The table below listed the Debye temperature, Poisson's ratio, volume per atom and effective electron mass of 14 crystals of four elements, all calculated with PBE in the unnamed plane-wave code. As is usual for PBE, the volumes were probably slightly too large and the densities slightly too low.

```json
[
  {"crystal": "Al2In4As5P", "structure": "P1", "elastic Debye temperature (K)": 281.62, "Poisson's ratio": 0.2694, "volume per atom (Å³)": 26.8, "electron mass (mₑ)": 0.029},
  {"crystal": "Ga6SbAs2P3", "structure": "C2", "elastic Debye temperature (K)": 349.58, "Poisson's ratio": 0.2287, "volume per atom (Å³)": 23.2, "electron mass (mₑ)": 0.043},
  {"crystal": "Cd6Te3Se2S", "structure": "Cm", "elastic Debye temperature (K)": 169.60, "Poisson's ratio": 0.3437, "volume per atom (Å³)": 32.2, "electron mass (mₑ)": 0.058},
  {"crystal": "ZnCdSnO4", "structure": "Pmma", "elastic Debye temperature (K)": 385.26, "Poisson's ratio": 0.3355, "volume per atom (Å³)": 13.3, "electron mass (mₑ)": 0.152},
  {"crystal": "Al2Ga4As3P3", "structure": "Cm", "elastic Debye temperature (K)": 386.57, "Poisson's ratio": 0.2416, "volume per atom (Å³)": 22.2, "electron mass (mₑ)": 0.168},
  {"crystal": "SrCaSn2O6", "structure": "P4/mmm", "elastic Debye temperature (K)": 534.10, "Poisson's ratio": 0.2595, "volume per atom (Å³)": 13.6, "electron mass (mₑ)": 0.193},
  {"crystal": "MgPb4Te2Se3", "structure": "R3m", "elastic Debye temperature (K)": 185.58, "Poisson's ratio": 0.2865, "volume per atom (Å³)": 30.2, "electron mass (mₑ)": 0.206},
  {"crystal": "In4Si3GeO14", "structure": "R-3m", "elastic Debye temperature (K)": 571.26, "Poisson's ratio": 0.3210, "volume per atom (Å³)": 10.1, "electron mass (mₑ)": 0.242},
  {"crystal": "Ba2TiPbO6", "structure": "Fm-3m", "elastic Debye temperature (K)": 446.27, "Poisson's ratio": 0.2520, "volume per atom (Å³)": 14.5, "electron mass (mₑ)": 0.365},
  {"crystal": "LaHf2CuO6", "structure": "P4/mmm", "elastic Debye temperature (K)": 364.72, "Poisson's ratio": 0.3544, "volume per atom (Å³)": 13.8, "electron mass (mₑ)": 0.419},
  {"crystal": "Ba2SrHf3O9", "structure": "P4/mmm", "elastic Debye temperature (K)": 474.79, "Poisson's ratio": 0.2419, "volume per atom (Å³)": 14.7, "electron mass (mₑ)": 0.489},
  {"crystal": "CuAg3SO", "structure": "R3m", "elastic Debye temperature (K)": 82.27, "Poisson's ratio": 0.4780, "volume per atom (Å³)": 20.6, "electron mass (mₑ)": 0.489},
  {"crystal": "Li2NbSbO6", "structure": "R-3", "elastic Debye temperature (K)": 658.48, "Poisson's ratio": 0.2204, "volume per atom (Å³)": 10.8, "electron mass (mₑ)": 0.696},
  {"crystal": "Mg2TiSiO6", "structure": "R3", "elastic Debye temperature (K)": 780.10, "Poisson's ratio": 0.2683, "volume per atom (Å³)": 9.8, "electron mass (mₑ)": 2.113}
]
```

At one end of the range stood Mg2TiSiO6, with a Debye temperature of 780.10 K, the highest Debye temperature in the table. At the other end stood CuAg3SO, with 82.27 K. The table showed a tendency for the volume per atom to be smaller in crystals whose Debye temperature was higher. This did not hold for Al2In4As5P and CuAg3SO. Although the Debye temperature was higher for Al2In4As5P (281.62 K) than for CuAg3SO (82.27 K), the volume per atom of Al2In4As5P (26.8 Å³) was larger than that of CuAg3SO (20.6 Å³). Likewise, Ba2SrHf3O9 did not follow the pattern. Its Debye temperature was 474.79 K, higher than the 385.26 K of ZnCdSnO4, while its volume per atom was 14.7 Å³ and thus larger than the 13.3 Å³ found for ZnCdSnO4. We split the table into the 9 crystals that contain oxygen and the others. The mean Debye temperature was 477.47 K for the first group and 274.59 K for the second.